### Computed phonon-limited resistivity at 300 K and Young's modulus of crystals of four elements

This table covers 14 crystals of four elements. For each crystal it gives phonon-limited resistivity at 300 K and Young's modulus, as calculated with PBEsol in the unnamed code.

<table>
<tr><th>crystal</th><th>resistivity from phonons at 300 K (μΩ cm)</th><th>Young's modulus (GPa)</th></tr>
<tr><td>TiAlNiRu (P4mm)</td><td>20.24</td><td>251.00</td></tr>
<tr><td>Al3NiPtRh (P4mm)</td><td>13.29</td><td>180.34</td></tr>
<tr><td>ZrHfTi2N2 (Amm2)</td><td>30.31</td><td>286.31</td></tr>
<tr><td>LaMgBN (P4/nmm)</td><td>25.15</td><td>142.68</td></tr>
<tr><td>WMoSiGe (P3m1)</td><td>16.55</td><td>283.79</td></tr>
<tr><td>HfTiSi3Ge (C2)</td><td>12.57</td><td>249.89</td></tr>
<tr><td>PtIrWMo (Pmm2)</td><td>11.84</td><td>484.13</td></tr>
<tr><td>ZrHfSiB (P4/mmm)</td><td>11.47</td><td>186.12</td></tr>
<tr><td>TaAlCoNi (P4mm)</td><td>19.95</td><td>250.79</td></tr>
<tr><td>Zr3Al3Cu2Pd (P-62m)</td><td>51.69</td><td>186.92</td></tr>
<tr><td>Sc3Al3Ga2Pt (P-62m)</td><td>29.50</td><td>191.10</td></tr>
<tr><td>TiTa2NbN4 (Pmm2)</td><td>25.21</td><td>536.81</td></tr>
<tr><td>VWSi3Ge (P4mm)</td><td>18.23</td><td>383.75</td></tr>
<tr><td>TiW2CN2 (P-6m2)</td><td>22.30</td><td>647.89</td></tr>
</table>

At 647.89 GPa, TiW2CN2 has the highest Young's modulus in the table. At the other end stands LaMgBN, with 142.68 GPa. Across this table, knowing the Young's modulus of a crystal says little about its phonon-limited resistivity at 300 K.

The mean Young's modulus is 449.89 GPa for crystals that contain tungsten. There are 4 of them. The remaining crystals average 246.20 GPa. Compare ZrHfSiB and Zr3Al3Cu2Pd. Their Young's modulus is almost equal: 186.12 GPa and 186.92 GPa. Their phonon-limited resistivity at 300 K is not: 11.47 μΩ cm and 51.69 μΩ cm.